## Crystals of space group Cmmm and their band gaps

The table below lists the band gaps of 7 crystals of space group Cmmm, as calculated with RPBE in ABINIT. Before the present calculations, all structures were relaxed with PBEsol. The mean atomic mass is not a result of the calculations. It follows directly from the chemical formula.

| crystal | band gap (eV) | mean atomic mass (u) |
|---|---|---|
| TaNb | 0.00 | 136.93 |
| TaW | 0.00 | 182.39 |
| TaMo | 0.00 | 138.45 |
| GeSnO4 | 1.08 | 42.56 |
| HfGeO4 | 1.82 | 52.52 |
| Ba2SrZr3O9 | 3.35 | 52.00 |
| RbKAl2F8 | 7.56 | 27.54 |

As the band gap increases, the mean atomic mass mostly decreases. HfGeO4 and GeSnO4 form an exception: with band gap values of 1.82 eV and 1.08 eV, the mean atomic mass of HfGeO4 (52.52 u) is higher than that of GeSnO4 (42.56 u). A mean band gap of 0.00 eV is found for the 3 crystals that contain tantalum, compared with 3.45 eV for the rest.